## Table of band gap and effective electron mass for crystals of space group P-6m2

Calculations with PBEsol, carried out in VASP 6.6.1, yielded the band gap and effective electron mass of the 7 crystals of space group P-6m2 shown in the table.

| crystal | band gap (eV) | electron mass (mₑ) |
|---|---|---|
| Y2Cl3F3 | 4.12 | 0.99 |
| Sc2AlBiO6 | 1.83 | 0.67 |
| KMgScH6 | 0.85 | 0.56 |
| RbSrCO3F | 4.22 | 0.56 |
| Sc5Al3N8 | 1.21 | 0.54 |
| Y4ScInN6 | 0.87 | 0.28 |
| TiZnIn2N4 | 0.32 | 0.09 |

- The band gap ranges from 0.32 eV for TiZnIn2N4 to 4.22 eV for RbSrCO3F.
- In most cases, the effective electron mass is larger where the band gap is larger.
- An exception is formed by RbSrCO3F and Sc2AlBiO6: RbSrCO3F has the larger band gap (4.22 eV against 1.83 eV), yet its effective electron mass is smaller (0.56 mₑ against 0.67 mₑ).
- Crystals that contain nitrogen, 3 in number, average 0.80 eV in band gap, while the remaining crystals average 2.75 eV.